For 10 point defects in crystals that contain oxygen, VASP calculations at the rev-vdW-DF2 level give the maximum gap near the Fermi level and maximum atomic spin moment shown below.

| crystal | crystal structure | defect | max. gap near the Fermi level (eV) | max. spin moment of an atom (μB) |
|---|---|---|---|---|
| CrBrO | Pmmn | Br vacancy, cell of 23 atoms | 0.43 | 3.1 |
| MnH2O2 | C2/m | H vacancy, cell of 29 atoms | 0.50 | 4.5 |
| NiH2O2 | P-3m1 | 16.7% N, +0.75% biaxial strain in the (0001) plane | 0.63 | 1.3 |
| CrClO | Pmmn | O interstitial, cell of 25 atoms | 0.68 | 2.8 |
| ZnCdH4O4 | P2/m | Cu-doped, cell of 40 atoms | 0.88 | 0.6 |
| MoO3 | P2_1/m | 8.33% N | 0.94 | 0.5 |
| Li2O | antifluorite | Cd-doped, cell of 48 atoms | 3.08 | 0.2 |
| Mg2H2O3 | P-3m1 | H vacancy, cell of 27 atoms | 3.93 | 0.5 |
| AlClO | Pmmn | N-doped, cell of 24 atoms | 4.67 | 0.5 |
| AlHO2 | Cmc2_1 | Al vacancy, cell of 31 atoms | 5.26 | 0.4 |

The maximum atomic spin moment is mostly smaller where the maximum gap near the Fermi level is larger. Against this tendency, the maximum gap near the Fermi level of N-doped AlClO exceeds that of Cd-doped Li2O (4.67 eV against 3.08 eV), while its maximum atomic spin moment is larger: 0.5 μB against 0.2 μB. The maximum atomic spin moment is largest for the H vacancy in MnH2O2, at 4.5 μB, and smallest for Cd-doped Li2O, at 0.2 μB.